A data brief on crystals of four elements: band gaps

We calculated the band gaps of 8 crystals of four elements with PW91, using GPAW. The results are summarized in the table. All geometries had been relaxed with PBEsol prior to the calculations reported here. The mean atomic mass comes from the formula of each crystal rather than from the calculations.

| crystal | structure | mean atomic mass (u) | band gap (eV) |
|---|---|---|---|
| ZrRuPb2O6 | I4/m | 70 | 0.000 |
| Sr2TiSnO6 | I4/m | 44 | 3.100 |
| Zr2HfTiSi4 | Pmm2 | 65 | 0.000 |
| GaInCu2O4 | P-3m1 | 47 | 0.499 |
| HfTi2GeO8 | Pmm2 | 40 | 1.998 |
| KLi4TaO5 | P-1 | 30 | 4.650 |
| Cu2HgSnSe4 | I-42m | 95 | 0.000 |
| La2MnNiS6 | Fm-3m | 58 | 0.000 |

The mean band gap is 2.049 eV among the 5 crystals that contain oxygen and 0.000 eV among those that do not. In most cases, a crystal whose band gap is larger has a lower mean atomic mass. One exception is Sr2TiSnO6. Its band gap of 3.100 eV is larger than the 1.998 eV of HfTi2GeO8, but its mean atomic mass, 44 u, is higher than that of HfTi2GeO8, 40 u. Whether every crystal here can be made is beyond what these calculations show. Some of them exist only on paper.